# Table of band gap and electron affinity for films with (10-10) faces

Listed here are 8 films with (10-10) faces with their band gap and electron affinity, as calculated with HSE06@PBE in GPAW 26.7.0. Before these calculations I relaxed the crystal structures with a different method, r2SCAN.

```
crystal           crystal structure              film  band gap (eV)  electron affinity (eV)
Ga6SbAs5(10-10)                P31m            18.2 Å          1.316                   3.757
AlGaInAs3(10-10)             P6_3mc             7.1 Å          1.653                   3.618
GaP(10-10)                 wurtzite            13.3 Å          2.020                   3.611
AlP(10-10)                 wurtzite            13.4 Å          2.511                   3.607
SiGe(10-10)                  P6_3mc  13.6 Å, H-capped          1.245                   3.417
ZnSe(10-10)                  P6_3mc             3.5 Å          3.168                   3.319
MgO(10-10)                 wurtzite            14.3 Å          4.530                   2.204
CsCdBr3(10-10)             P6_3/mmc             6.6 Å          4.330                   2.181
```

The band gap ranges from 1.245 eV for SiGe(10-10) to 4.530 eV for MgO(10-10). I see a general tendency for the electron affinity to be smaller in crystals whose band gap is larger.

Compare AlGaInAs3(10-10) and SiGe(10-10). Although the band gap of AlGaInAs3(10-10) (1.653 eV) is larger than that of SiGe(10-10) (1.245 eV), the electron affinity of AlGaInAs3(10-10) (3.618 eV) is larger than that of SiGe(10-10) (3.417 eV). Taking only the 3 crystals that contain gallium, I get a mean band gap of 1.663 eV. For the rest the mean is 3.157 eV.